# Computed mean nearest-neighbour distance and surface energy for a set of films with (100) faces

The table below lists the mean nearest-neighbour distance and surface energy of 17 films with (100) faces. All values were calculated with EAM using LAMMPS 22 Jul 2025.

| crystal | crystal structure | film | mean nearest-neighbour distance (Å) | surface energy (J/m²) |
|---|---|---|---|---|
| Al2CoNi(100) | I4/mmm | 4.1 Å | 2.4519 | 2.51 |
| TaWMo(100) | I4mm | 4.8 Å | 2.7333 | 2.64 |
| Ta8W(100) | I4/mmm | 19.6 Å | 2.8149 | 2.38 |
| TiMo5(100) | P2/m | 10.9 Å | 2.6735 | 2.59 |
| TaAl2Ni(100) | I-4m2 | 5.7 Å | 2.6521 | 1.29 |
| PdPt(100) | C2/m | 9.1 Å | 2.6642 | 1.87 |
| CoNiCu(100) | I4mm | 6.2 Å | 2.4687 | 2.00 |
| WMo(100) | Cmmm | 4.7 Å | 2.7152 | 2.76 |
| TiTa2W3(100) | P2/m | 8.4 Å | 2.6918 | 2.81 |
| TaMo(100) | Cmmm | 4.9 Å | 2.7354 | 2.48 |
| NiCu2Ag(100) | I-4m2 | 3.7 Å | 2.5376 | 1.35 |
| Al2Ni(100) | C2/m | 6.4 Å | 2.5797 | 1.29 |
| Ti2Mo3(100) | C2/m | 6.3 Å | 2.6618 | 1.69 |
| AlPb(100) | C2/m | 10.6 Å | 2.9606 | 0.50 |
| AgPd3(100) | I4/mmm | 3.9 Å | 2.6974 | 1.45 |
| Ni2Cu5(100) | C2/m | 7.9 Å | 2.4830 | 2.55 |
| Al2CuAg(100) | Imm2 | 8.7 Å | 2.6833 | 1.28 |

The mean nearest-neighbour distance and the surface energy seem to vary independently of each other in this table. TiTa2W3(100) and AgPd3(100) have nearly the same mean nearest-neighbour distance (2.6918 Å and 2.6974 Å), but clearly different surface energies: 2.81 J/m² and 1.45 J/m². The mean nearest-neighbour distance of AlPb(100), 2.9606 Å, is the largest in the table, while that of Al2CoNi(100), 2.4519 Å, is the smallest.